# Crystals of two elements: maximum zone-centre phonon frequency without LO shift, band gap and mean nearest-neighbour distance

PBE+D3(BJ) calculations in VASP give the maximum zone-centre phonon frequency without LO shift, band gap and mean nearest-neighbour distance of the 12 crystals of two elements listed here.

\begin{tabular}{lrrrr}
\hline
crystal & structure & max. phonon at Γ, no LO shift (cm⁻¹) & band gap (eV) & mean nearest-neighbour distance (Å) \\
\hline
RbAu & CsCl type & 74.9 & 0.172 & 3.523 \\
BiI3 & R-3 & 136.6 & 2.358 & 3.089 \\
BiI3 & C2/m & 137.3 & 2.297 & 3.090 \\
PdAs2 & I4/mmm & 168.7 & 0.000 & 2.705 \\
AlAu2 & I4/mmm & 207.3 & 0.000 & 2.717 \\
ScI3 & P-31m & 252.6 & 1.919 & 2.876 \\
GaAs & zinc blende & 263.5 & 0.415 & 2.460 \\
GaTe & P-6m2 & 282.0 & 0.201 & 2.560 \\
SiTe2 & CdI2 type & 300.7 & 0.000 & 2.712 \\
SiS2 & rutile & 519.8 & 0.000 & 2.234 \\
Cu2O & Pn-3m & 643.8 & 0.536 & 1.845 \\
CrO3 & Ama2 & 1049.6 & 1.936 & 1.626 \\
\hline
\end{tabular}

Mean nearest-neighbour distance and maximum zone-centre phonon frequency without LO shift tend to move in opposite directions, a larger mean nearest-neighbour distance mostly paired with a lower maximum zone-centre phonon frequency without LO shift. Exceptions exist. For ScI3, the mean nearest-neighbour distance is 2.876 Å and the maximum zone-centre phonon frequency without LO shift 252.6 cm⁻¹, for PdAs2 they are 2.705 Å and 168.7 cm⁻¹, so the mean nearest-neighbour distance of ScI3 is larger while its maximum zone-centre phonon frequency without LO shift is higher. The maximum zone-centre phonon frequency without LO shift ranges from 74.9 cm⁻¹ for RbAu to 1049.6 cm⁻¹ for CrO3.